# Calculated maximum atomic spin moment and maximum gap near the Fermi level of point defects in crystals that contain oxygen

For 7 point defects in crystals that contain oxygen, the maximum atomic spin moment and maximum gap near the Fermi level were calculated with LDA, using VASP, and are collected in the table below.

\begin{tabular}{lrrrr}
\hline
crystal & crystal structure & defect & max. spin moment of an atom (μB) & max. gap near the Fermi level (eV) \\
\hline
Cd2SnO4 & spinel & Cd vacancy, cell of 27 atoms & 0.151 & 0.24 \\
CdSnO3 & R-3 & Sn vacancy, cell of 39 atoms & 0.380 & 0.95 \\
SbPO5 & C2/c & F-doped, cell of 28 atoms & 0.236 & 2.01 \\
CaMoO4 & I4\_1/a & 10\% Ta & 0.090 & 3.24 \\
Mg3ZnO4 & R-3m & Zn vacancy, cell of 31 atoms & 0.190 & 3.92 \\
SiO2 & P4\_12\_12 & B-doped, cell of 24 atoms & 0.187 & 5.43 \\
MgSiO3 & Pnma & Si vacancy, cell of 39 atoms & 0.376 & 6.03 \\
\hline
\end{tabular}

Comparing the maximum atomic spin moment with the maximum gap near the Fermi level, no clear pattern appears in these data.